Calculations with rSCAN in GPAW yield the formation energy and volume per atom of 11 crystals with the fluorite structure, which the table collects. The mean atomic mass requires no calculation of the crystal. It follows from the formula alone.

```
crystal  formation energy (eV/atom)  volume per atom (Å³)  mean atomic mass (u)
HfO2                         -3.751                  10.7                 70.16
ZrO2                         -3.725                  10.9                 41.07
TiO2                         -3.043                   9.2                 26.62
SnO2                         -1.616                  10.7                 50.24
LaH2                         -0.748                  15.1                 46.98
ZrH2                         -0.660                   9.1                 31.08
TiH2                         -0.570                   7.1                 16.63
HfH2                         -0.554                   8.7                 60.17
RhSn2                        -0.389                  21.4                113.44
PdSn2                        -0.327                  22.7                114.61
CuSn2                         0.106                  22.2                100.32
```

As a tendency, the volume per atom is larger in those crystals whose mean atomic mass is higher. HfH2 and ZrO2 go against this tendency: HfH2 has the higher mean atomic mass of the two (60.17 u against 41.07 u), yet its volume per atom, 8.7 Å³, is smaller than that of ZrO2, 10.9 Å³. The mean volume per atom is 19.2 Å³ for the 4 crystals that contain tin and 10.1 Å³ for the others. Along TiO2 9.2 Å³, ZrO2 10.9 Å³, HfO2 10.7 Å³, where a single element moves down its group, the volume per atom follows no steady direction.